Computed Young's modulus, lattice parameter a and elastic constant C11 for crystals of space group P4_2/mnm that contain oxygen

For 6 crystals of space group P4_2/mnm that contain oxygen, the Young's modulus, lattice parameter a and elastic constant C11 were calculated with PBE in Quantum ESPRESSO 7.5. The results are given in the following table.

| crystal | Young's modulus (GPa) | a (Å) | C11 (GPa) |
|---|---|---|---|
| In2MoO6 | 177 | 4.87 | 200.8 |
| ZrO2 | 239 | 4.90 | 240.6 |
| Ga2MoO6 | 231 | 4.64 | 241.0 |
| TiO2 | 279 | 4.65 | 258.8 |
| HfO2 | 264 | 4.86 | 264.1 |
| Al2MoO6 | 312 | 4.53 | 291.1 |

In general, crystals with a higher elastic constant C11 also have a higher Young's modulus, although the relation is not strict. One exception is Ga2MoO6, compared with ZrO2. Although the elastic constant C11 of Ga2MoO6 is higher (241.0 GPa against 240.6 GPa), its Young's modulus (231 GPa) is lower than that of ZrO2 (239 GPa). Where only one element changes, moving down a group of the periodic table, the Young's modulus falls at each step: Al2MoO6 312 GPa, Ga2MoO6 231 GPa, In2MoO6 177 GPa. At 312 GPa, the Young's modulus of Al2MoO6 is the highest in this set. That of In2MoO6, at 177 GPa, is the lowest.